**Crystals that contain oxygen: volume per atom and density**

For 8 crystals that contain oxygen, the volume per atom and density were calculated with rigid-ion Morse, using LAMMPS, and are given in the following table. The mean atomic mass given in the table is not a result of the calculations but follows directly from the chemical formula.

| crystal | volume per atom (Å³) | mean atomic mass (u) | density (g/cm³) |
|---|---|---|---|
| Li8TiO6 (R-3) | 8.55 | 13 | 2.582 |
| Li2TiCoO4 (Cm) | 9.11 | 23 | 4.208 |
| GeO2 (C2/m) | 9.90 | 35 | 5.851 |
| ZrSi2SnO8 (I-4m2) | 10.85 | 33 | 5.027 |
| MgZn4O5 (I-4m2) | 11.75 | 37 | 5.172 |
| Sr7CaTi8O24 (Pm-3m) | 11.99 | 36 | 4.918 |
| CaMnO2 (Pmmm) | 12.36 | 32 | 4.268 |
| ZrSn3O8 (P3m1) | 30.04 | 48 | 2.650 |

The largest volume per atom in the table belongs to ZrSn3O8, with 30.04 Å³, and the smallest to Li8TiO6, with 8.55 Å³. Crystals with a larger volume per atom tend to have a higher mean atomic mass as well. A counterexample is provided by CaMnO2 and GeO2. The volume per atom is 12.36 Å³ for CaMnO2 and 9.90 Å³ for GeO2, so that of CaMnO2 is larger. The mean atomic mass is 32 u for CaMnO2 and 35 u for GeO2, so that of CaMnO2 is lower.